All entries in the table come from r2SCAN calculations in the unnamed code and give the electron affinity, ionisation energy and minimum direct gap of 11 films with (11-20) faces. The structures had been relaxed with LDA before these calculations.

```
crystal             crystal structure             film  electron affinity (eV)  ionisation energy (eV)  minimum direct gap (eV)
Ga5AsP2N2(11-20)                  R3m            3.6 Å                    3.36                   5.874                    2.582
MgSiO3(11-20)                     R-3            7.1 Å                    2.60                   6.938                    4.345
Hg2AsI(11-20)                     R3m            8.9 Å                    3.73                   5.276                    1.545
In2S3(11-20)                      R-3           12.9 Å                    5.32                   6.870                    1.555
SiGe3(11-20)                      R3m  5.9 Å, H-capped                    3.04                   4.775                    1.737
Si3Ge3Sn2C2(11-20)                R3m            3.7 Å                    4.40                   4.704                    0.501
Zr2SN2(11-20)                P6_3/mmc            7.1 Å                    3.86                   5.855                    1.997
MgSnN2(11-20)                     R3m            6.7 Å                    4.52                   5.201                    0.685
Ga2AsP(11-20)                     R3m            3.9 Å                    3.65                   5.588                    2.246
In4As3N(11-20)                    R3m           10.2 Å                    4.55                   5.108                    0.559
MgSnTeS(11-20)                    R3m            6.1 Å                    3.29                   4.999                    1.981
```

Of all entries, MgSiO3(11-20) has the largest minimum direct gap, at 4.345 eV, and Si3Ge3Sn2C2(11-20) the smallest minimum direct gap, at 0.501 eV. In most cases, the larger the electron affinity, the smaller the minimum direct gap.

Exceptions exist. One is In2S3(11-20), whose electron affinity of 5.32 eV is larger than the 4.40 eV of Si3Ge3Sn2C2(11-20), while its minimum direct gap of 1.555 eV is larger than the 0.501 eV of Si3Ge3Sn2C2(11-20). The mean minimum direct gap is 1.056 eV among the 3 crystals that contain tin and 2.071 eV among the rest.